For 10 crystals that contain sulfur, the table shows the minimum direct gaps. These were obtained from PBE0 calculations in VASP 6.6.1. The crystal structures had been relaxed with PBEsol before these calculations. The column with the mean atomic mass is not a computed result. It is derived from the formula.

<table>
<tr><th>crystal</th><th>mean atomic mass (u)</th><th>minimum direct gap (eV)</th></tr>
<tr><td>HgS (zinc blende)</td><td>116</td><td>1.15</td></tr>
<tr><td>Zn4Te2SeS (Amm2)</td><td>78</td><td>2.32</td></tr>
<tr><td>Li2S (antifluorite)</td><td>15</td><td>6.16</td></tr>
<tr><td>LiS3I (P6_3)</td><td>46</td><td>3.26</td></tr>
<tr><td>Cd2HgTeS2 (P3m1)</td><td>103</td><td>0.89</td></tr>
<tr><td>Mg2SeS (P4/mmm)</td><td>40</td><td>3.93</td></tr>
<tr><td>MgCd3Se2S2 (R3m)</td><td>73</td><td>2.56</td></tr>
<tr><td>Cd2HgSeS2 (P3m1)</td><td>95</td><td>1.63</td></tr>
<tr><td>Sr4SeS3 (Pm-3m)</td><td>66</td><td>3.98</td></tr>
<tr><td>Zn3Se2S (I-4m2)</td><td>64</td><td>3.41</td></tr>
</table>

Of all crystals in the table, Li2S has the largest minimum direct gap, at 6.16 eV. The smallest minimum direct gap belongs to Cd2HgTeS2, at 0.89 eV. The minimum direct gap and the mean atomic mass tend to move in opposite directions. Where the minimum direct gap is larger, the mean atomic mass is mostly lower. The tendency fails for Sr4SeS3 and LiS3I. Of the two, Sr4SeS3 has the larger minimum direct gap, with 3.98 eV against 3.26 eV. But the mean atomic mass of Sr4SeS3 is higher: 66 u against 46 u. The mean minimum direct gap is 1.22 eV for the 3 crystals that contain mercury. It is 3.66 eV for the remaining crystals.